Results for crystals that contain manganese: degree of spin polarisation near the Fermi level and net spin moment per atom

Values of degree of spin polarisation near the Fermi level and net spin moment per atom were calculated for 16 crystals that contain manganese using r2SCAN in VASP and are tabulated here. Before the present calculations, each structure was relaxed with PBEsol.

```json
[
  {"crystal": "TiMnSi2", "structure": "P2_1", "degree of spin polarisation (%)": 9.7, "net moment per atom (μB)": 0.27},
  {"crystal": "Mn3Al", "structure": "I4/mmm", "degree of spin polarisation (%)": 53.0, "net moment per atom (μB)": 0.44},
  {"crystal": "MnFeW4B4", "structure": "P4/m", "degree of spin polarisation (%)": 12.4, "net moment per atom (μB)": 0.45},
  {"crystal": "TaMnGa2", "structure": "Cmmm", "degree of spin polarisation (%)": 1.1, "net moment per atom (μB)": 0.81},
  {"crystal": "BaMnSbF", "structure": "P4/nmm", "degree of spin polarisation (%)": 44.4, "net moment per atom (μB)": 1.12},
  {"crystal": "MnCoNi5Ir", "structure": "Pmmm", "degree of spin polarisation (%)": 45.0, "net moment per atom (μB)": 1.31},
  {"crystal": "ErMn2AlAs", "structure": "I4mm", "degree of spin polarisation (%)": 65.6, "net moment per atom (μB)": 1.52},
  {"crystal": "Mn3Co3Sn2", "structure": "P4mm", "degree of spin polarisation (%)": 46.3, "net moment per atom (μB)": 1.62},
  {"crystal": "MnFeCo3Pt3", "structure": "P4mm", "degree of spin polarisation (%)": 56.3, "net moment per atom (μB)": 1.63},
  {"crystal": "Mn3Ge", "structure": "Cu3Au type", "degree of spin polarisation (%)": 57.2, "net moment per atom (μB)": 1.79},
  {"crystal": "MnPb", "structure": "P2_13", "degree of spin polarisation (%)": 42.3, "net moment per atom (μB)": 1.82},
  {"crystal": "Mn2Fe2Co", "structure": "C2/m", "degree of spin polarisation (%)": 46.9, "net moment per atom (μB)": 1.98},
  {"crystal": "Mn3Fe3Pb2", "structure": "P-6m2", "degree of spin polarisation (%)": 22.4, "net moment per atom (μB)": 2.04},
  {"crystal": "MnFe6", "structure": "C2/m", "degree of spin polarisation (%)": 15.2, "net moment per atom (μB)": 2.09},
  {"crystal": "Mn2Fe3Pt3", "structure": "Pmm2", "degree of spin polarisation (%)": 49.3, "net moment per atom (μB)": 2.15},
  {"crystal": "MnFeCo", "structure": "I4mm", "degree of spin polarisation (%)": 43.5, "net moment per atom (μB)": 2.36}
]
```

At 65.6 %, the degree of spin polarisation near the Fermi level of ErMn2AlAs is the highest in the set. The degree of spin polarisation near the Fermi level of TaMnGa2, 1.1 %, is the lowest. The data give no clear connection between degree of spin polarisation near the Fermi level and net spin moment per atom.